The table lists mean nearest-neighbour distance and surface energy for 7 films with (010) faces, all calculated with MACE-MPA-0 in MACE.

| crystal | crystal structure | film | mean nearest-neighbour distance (Å) | surface energy (J/m²) |
|---|---|---|---|---|
| Na2SO4(010) | Fddd | 12.2 Å | 1.74 | 0.47 |
| Al2GaIn2As5(010) | Cm | 8.3 Å | 2.50 | 0.51 |
| Al2Ga3AsP4(010) | Cm | 5.8 Å | 2.34 | 0.74 |
| SiGeO4(010) | P2_1/c | 4.4 Å | 1.75 | 0.88 |
| Lu3InN4(010) | C2/m | 6.7 Å | 2.19 | 1.84 |
| ZrHfTa2NbC5(010) | Imm2 | 4.5 Å | 2.17 | 1.98 |
| TaNbP2(010) | Pc | 14.1 Å | 2.47 | 2.00 |

No clear trend links the surface energy to the mean nearest-neighbour distance here. Range of surface energy: from 0.47 J/m² for Na2SO4(010) up to 2.00 J/m² for TaNbP2(010). For Al2GaIn2As5(010) and TaNbP2(010) the mean nearest-neighbour distance is almost equal (2.50 Å, 2.47 Å), while the surface energy is 0.51 J/m² for the first and 2.00 J/m² for the second.